### Crystals of space group I4mm: shear modulus, Debye temperature, formation energy and volume per atom

Below are shear modulus, Debye temperature, formation energy and volume per atom of 12 crystals of space group I4mm. All values were calculated with PET-OMAD-S in UPET.

\begin{tabular}{lrrrr}
\hline
crystal & shear modulus (GPa) & elastic Debye temperature (K) & formation energy (eV/atom) & volume per atom (Å³) \\
\hline
Ba4BiSb & 14 & 147.5 & -0.826 & 42.20 \\
SrAgGe3 & 21 & 217.3 & -0.345 & 21.43 \\
Sr4H4Br3Cl & 21 & 271.4 & -1.533 & 20.35 \\
SrAuGe3 & 23 & 208.5 & -0.469 & 21.22 \\
SrCuGe3 & 26 & 254.3 & -0.387 & 19.53 \\
BaGa3Pt & 27 & 213.6 & -0.650 & 21.36 \\
Zr3HfSi4Se2S2 & 77 & 445.7 & -1.234 & 17.18 \\
YSc2In3N6 & 108 & 570.2 & -0.886 & 12.43 \\
MoSiGe & 142 & 582.4 & -0.402 & 14.03 \\
Zr3Hf3RuN7 & 142 & 541.0 & -1.619 & 11.35 \\
Hf2TiNb2N5 & 149 & 572.6 & -1.645 & 10.69 \\
Hf2NbCN2 & 157 & 534.0 & -1.440 & 11.35 \\
\hline
\end{tabular}

Crystals with a larger volume per atom mostly have a lower Debye temperature, with some exceptions. One exception: the volume per atom of MoSiGe is larger than that of Zr3Hf3RuN7, 14.03 Å³ against 11.35 Å³, yet its Debye temperature, 582.4 K, is higher than 541.0 K. The same holds for SrAgGe3 and SrAuGe3, with 21.43 Å³ and 21.22 Å³ for volume per atom, and 217.3 K and 208.5 K for Debye temperature. So SrAgGe3 combines the larger volume per atom with the higher Debye temperature. Down the group, Debye temperature falls at each step: SrCuGe3 254.3 K, SrAgGe3 217.3 K, SrAuGe3 208.5 K. The highest Debye temperature belongs to MoSiGe (582.4 K), the lowest Debye temperature to Ba4BiSb (147.5 K). The 4 crystals that contain nitrogen have a mean Debye temperature of 554.5 K, the rest 292.6 K.